Density and volume per atom of crystals of space group P-3m1

For 18 crystals of space group P-3m1, density and volume per atom were calculated with PBE+D3(BJ) using GPAW 26.7.0. The results are tabulated below. Unlike the other columns, the mean atomic mass comes from the formula alone.

```
crystal     density (g/cm³)  mean atomic mass (u)  volume per atom (Å³)
Sc2Zn2S5               3.81                 42.33                 18.43
B2TeS2                 4.46                 42.67                 15.87
HfTi3S8                4.24                 48.21                 18.87
ZrTiSe2S2              4.79                 60.19                 20.86
VWS4                   5.92                 60.50                 16.96
Mo2SeS3                5.70                 61.18                 17.83
GeSeS                  4.89                 61.22                 20.78
NbBrN                  6.01                 62.27                 17.20
Zr2Se3S                5.34                 75.24                 23.41
Ta4RuS8                7.97                 83.18                 17.33
TiSn2Se6               5.86                 84.35                 23.90
SiSn3Se8               5.79                 84.67                 24.30
BaMg2Sb2               4.54                 85.89                 31.40
Hf3Se2S4               6.76                 91.29                 22.42
ReTeS                  9.67                115.29                 19.81
Hf3Ti2Te10             7.83                127.15                 26.95
Bi2Sb4Te9              7.11                136.89                 31.95
W2Te3Se               10.00                138.24                 22.95
```

The volume per atom is largest for Bi2Sb4Te9, at 31.95 Å³, and smallest for B2TeS2, at 15.87 Å³. In most cases, the mean atomic mass increases as the volume per atom does. The trend does not hold for ZrTiSe2S2 and Ta4RuS8. With 20.86 Å³ against 17.33 Å³, the volume per atom of ZrTiSe2S2 is larger, while its mean atomic mass, 60.19 u against 83.18 u, is lower. The mean volume per atom is 19.32 Å³ for the 11 crystals that contain sulfur and 25.52 Å³ for the remainder. With almost equal volume per atom, 31.40 Å³ for BaMg2Sb2 and 31.95 Å³ for Bi2Sb4Te9, the two differ clearly in mean atomic mass: 85.89 u against 136.89 u.